Calculated formation energy, bulk modulus and lattice parameter c for crystals of space group I-42d that contain nitrogen

For 8 crystals of space group I-42d that contain nitrogen, the table gives the formation energy, bulk modulus and lattice parameter c as calculated in the unnamed code at the PBEsol level.

\begin{tabular}{lrrr}
\hline
crystal & formation energy (eV/atom) & bulk modulus (GPa) & c (Å) \\
\hline
AgAsN2 & 0.522 & 146.9 & 8.11 \\
GeSn2N4 & 0.113 & 106.1 & 6.74 \\
Ge2SnN4 & 0.018 & 139.4 & 7.04 \\
Hf2GeN4 & -1.086 & 163.0 & 6.58 \\
BeGeN2 & -0.735 & 202.2 & 8.43 \\
MgSiN2 & -1.249 & 178.6 & 7.99 \\
BePbN2 & 0.051 & 143.7 & 9.09 \\
MgGeN2 & -0.650 & 155.5 & 8.54 \\
\hline
\end{tabular}

BeGeN2 has the highest bulk modulus in the table, 202.2 GPa, and GeSn2N4 has the lowest bulk modulus, 106.1 GPa. Compared pair by pair, the crystal whose bulk modulus is higher usually has the lower formation energy. AgAsN2 and Ge2SnN4 run counter to this tendency. The bulk modulus of AgAsN2 (146.9 GPa) exceeds that of Ge2SnN4 (139.4 GPa), whereas the formation energy of AgAsN2 (0.522 eV/atom) is higher than that of Ge2SnN4 (0.018 eV/atom).